This section reports calculated values of the surface energy, work function, density of states near the Fermi level and mean nearest-neighbour distance for 7 films that contain palladium. All calculations were carried out in VASP 6.6.1 at the r2SCAN level.

| crystal | crystal structure | film | surface energy (J/m²) | work function (eV) | DOS within 0.2 eV of the Fermi level (states/eV per atom) | mean nearest-neighbour distance (Å) |
|---|---|---|---|---|---|---|
| PdSe2(001) | Pa-3 | 9.3 Å | 0.264 | 4.970 | 0.41 | 2.452 |
| PdSn4(110) | Ccce | 11.2 Å | 0.547 | 4.197 | 0.37 | 2.722 |
| Pd2As(10-10) | P-62m | 5.8 Å | 0.966 | 4.700 | 0.33 | 2.511 |
| PdSn(100) | Pnma | 9.1 Å | 1.282 | 4.437 | 0.37 | 2.678 |
| PdPtSiGe(100) | Pmn2_1 | 5.4 Å | 1.373 | 4.716 | 0.46 | 2.408 |
| PdPtSi2(010) | Pmn2_1 | 16.6 Å | 1.668 | 4.951 | 0.35 | 2.413 |
| NiPdSi2(010) | Pmn2_1 | 5.4 Å | 1.806 | 5.006 | 0.64 | 2.326 |

In general, the surface energy is lower where the mean nearest-neighbour distance is larger. A counterexample is provided by PdSn(100) and PdSe2(001). The former has the larger mean nearest-neighbour distance, 2.678 Å as opposed to 2.452 Å, but the higher surface energy, 1.282 J/m² as opposed to 0.264 J/m².

The highest surface energy in the table belongs to NiPdSi2(010) (1.806 J/m²), whereas the lowest surface energy is found for PdSe2(001) (0.264 J/m²). For the rest of the table the mean surface energy is 0.765 J/m², whereas for the 3 crystals that contain silicon it is 1.616 J/m².